In this round I calculated lattice parameter a and density for 12 crystals with the spinel structure that contain oxygen using UPET 0.3.1 with PET-OMat-S, and I list the values here. The column of mean atomic mass is derived from the formula of each crystal rather than calculated.

| crystal | a (Å) | mean atomic mass (u) | density (g/cm³) |
|---|---|---|---|
| Pt2SiO4 | 8.7246 | 69 | 9.646 |
| ZnIn2O4 | 9.0526 | 51 | 6.429 |
| GeNi2O4 | 8.3154 | 36 | 5.869 |
| SiSn2O4 | 9.2772 | 47 | 5.482 |
| GeFe2O4 | 8.5229 | 35 | 5.328 |
| Cu2SiO4 | 8.1864 | 31 | 5.307 |
| LiNb2O4 | 8.6489 | 37 | 5.272 |
| Ni2SiO4 | 8.1211 | 30 | 5.195 |
| Cr2CoO4 | 8.4860 | 32 | 4.933 |
| Na2WO4 | 9.2760 | 42 | 4.890 |
| Ti2MnO4 | 8.6652 | 31 | 4.383 |
| MnAl2O4 | 8.3026 | 25 | 4.013 |

As far as I can see, the lattice parameter a tends to follow the mean atomic mass: where the mean atomic mass is higher, the lattice parameter a is usually larger too. The trend does not hold for GeNi2O4 and Ti2MnO4. Although the mean atomic mass of GeNi2O4 is higher (36 u compared with 31 u), its lattice parameter a of 8.3154 Å is smaller than the 8.6652 Å of Ti2MnO4. SiSn2O4 comes out with the largest lattice parameter a in the table, 9.2772 Å, while the smallest lattice parameter a, 8.1211 Å, belongs to Ni2SiO4.